The table lists work function and density of states near the Fermi level for 12 films that contain copper. All values were calculated at the PBE+D3(BJ) level with VASP. The geometries come from an earlier relaxation with PBEsol.

```
crystal         crystal structure                     film  work function (eV)  DOS within 0.2 eV of the Fermi level (states/eV per atom)
Cu3Sn(0001)              P6_3/mmc                    8.5 Å                 4.4                                                        0.3
Cu7Sb2(110)                     –  11 Å, Sb at the surface                 4.0                                                        0.3
CuAuSb2(10-10)              P-3m1                   14.9 Å                 4.4                                                        0.3
ZnCu(110)               CsCl type                    6.2 Å                 4.6                                                        0.4
ZnAl4Cu(100)                 I422                   12.2 Å                 4.3                                                        0.4
Al2Cu3(001)                  C2/m                    4.2 Å                 4.4                                                        0.5
CuSe2(100)                   Pnnm                   12.4 Å                 5.0                                                        0.5
CuO(101)                 P4_2/mmc                    5.0 Å                 5.6                                                        0.7
LaCu2(10-11)               P6/mmm                   13.2 Å                 3.2                                                        0.8
Ba2CuO3(010)                 Immm                    4.1 Å                 2.9                                                        0.8
SrGaCu2(11-20)               R-3m                    4.2 Å                 3.2                                                        0.8
Cu2AuO6(001)                    –   7 Å, Cu at the surface                 6.8                                                        1.8
```

Of all entries, Cu2AuO6(001) has the largest work function, 6.8 eV. Ba2CuO3(010) has the smallest one, 2.9 eV. Knowing the work function tells little about the density of states near the Fermi level here. 3 crystals in the table contain oxygen. Their mean work function is 5.1 eV, compared with 4.2 eV for the remaining ones.